# Data on point defects in crystals that contain sulfur: change in volume per atom and maximum atomic spin moment

This table collects calculated change in volume per atom and maximum atomic spin moment for 6 point defects in crystals that contain sulfur, obtained with PBE as implemented in VASP 6.6.1.

```
crystal,crystal structure,defect,change in volume (%),max. spin moment of an atom (μB)
S,P3_221,"I-doped, cell of 27 atoms",3.4,0.2
EuS,rock salt,12.5% Sb,5.1,6.6
MnS2,Pa-3,12.5% Fe,-0.7,1.2
SiS2,I-42d,6.25% As,1.0,0.4
ZnS,wurtzite,"In-doped, cell of 36 atoms",2.7,0.2
In2S3,R-3c,"Cd-doped, cell of 30 atoms",0.3,0.1
```

In this set of crystals, the change in volume per atom does not follow the maximum atomic spin moment in any clear way. For change in volume per atom, the extremes are EuS with 12.5% Sb with 5.1 % and MnS2 with 12.5% Fe with −0.7 %.